### Table of shear modulus, elastic constant C44, bulk modulus and minimum optical phonon frequency for a set of crystals of three elements

This report covers 9 crystals of three elements. Their shear modulus, elastic constant C44, bulk modulus and minimum optical phonon frequency were obtained from PET-OMat-S calculations carried out in UPET and are given in the following table.

| crystal | shear modulus (GPa) | C44 (GPa) | bulk modulus (GPa) | min. optical phonon at Γ (cm⁻¹) |
|---|---|---|---|---|
| La6AlSn (P4/mmm) | 19.2 | 27 | 38.8 | 37.5 |
| Y3TiO6 (P-62m) | 30.5 | 23 | 105.8 | 110.2 |
| NaMgSb (P4/nmm) | 14.2 | 13 | 26.6 | 71.3 |
| Ti2PN (R-3m) | 103.3 | 133 | 191.2 | 209.8 |
| Zr3HfN4 (R-3m) | 131.0 | 159 | 239.7 | 97.3 |
| ZnCrSe2 (P3m1) | 11.1 | 7 | 54.4 | 44.6 |
| TaSiSn (P3_212) | 73.1 | 81 | 138.8 | 82.7 |
| K3Cd2Cl7 (I4/mmm) | 9.1 | 6 | 23.1 | -30.7 |
| Co2RuSi6 (P-3m1) | 52.6 | 66 | 153.3 | 103.5 |

At the upper end of the range, Ti2PN reaches a minimum optical phonon frequency of 209.8 cm⁻¹. At the lower end stands K3Cd2Cl7, with -30.7 cm⁻¹. A higher bulk modulus is, for the most part, accompanied by a higher minimum optical phonon frequency. The comparison of Zr3HfN4 with Y3TiO6 runs against this tendency. Although the bulk modulus of Zr3HfN4 is higher, at 239.7 GPa compared with 105.8 GPa, its minimum optical phonon frequency of 97.3 cm⁻¹ is lower than the 110.2 cm⁻¹ of Y3TiO6. As is customary, imaginary phonon frequencies are reported in the table as negative numbers. Their occurrence indicates that this form of the structure is not stable.